For 13 tantalum-doped crystals that contain oxygen, the distance to the site's neighbours, maximum atomic spin moment and substitution energy were calculated with PBEsol using the unnamed code, and the results are given below.

```
crystal    crystal structure                      defect  mean distance to neighbours (Å)  max. spin moment of an atom (μB)  substitution energy (eV)
CaIrO3                  Cmcm  Ta-doped, cell of 30 atoms                            1.995                              0.35                      -6.8
MoSnO4                I4_1md  Ta-doped, cell of 24 atoms                            2.001                              1.34                      -2.8
V3CrO8                  Cmmm  Ta-doped, cell of 24 atoms                            1.971                              2.05                      -1.7
Sr2ZnMoO6               I4/m  Ta-doped, cell of 40 atoms                            1.975                              0.08                      -1.2
Ba2TiRuO6              Fm-3m  Ta-doped, cell of 40 atoms                            1.980                              0.93                      -0.1
CaMoO4                I4_1/a  Ta-doped, cell of 48 atoms                            1.867                              0.12                       0.0
MgMoO4                  C2/m  Ta-doped, cell of 24 atoms                            1.849                              0.30                       0.1
SrMoO4                I4_1/a  Ta-doped, cell of 24 atoms                            1.864                              0.16                       0.2
Ti2FeCuO6                 R3  Ta-doped, cell of 40 atoms                            1.992                              3.54                       0.4
HfW2O8                 P-3m1  Ta-doped, cell of 33 atoms                            1.848                              0.48                       0.8
Sr2Ti3O8                C2/m  Ta-doped, cell of 26 atoms                            2.003                              0.18                       1.1
CaTiGeO5                C2/c  Ta-doped, cell of 32 atoms                            1.983                              0.27                       1.2
ZrHf2TiO8              P-42m  Ta-doped, cell of 48 atoms                            2.153                              0.22                       2.9
```

Comparing maximum atomic spin moment with substitution energy for these crystals gave no clear tendency in either direction. Ta-doped ZrHf2TiO8 had the highest substitution energy in the table (2.9 eV), and Ta-doped CaIrO3 had the lowest substitution energy (-6.8 eV).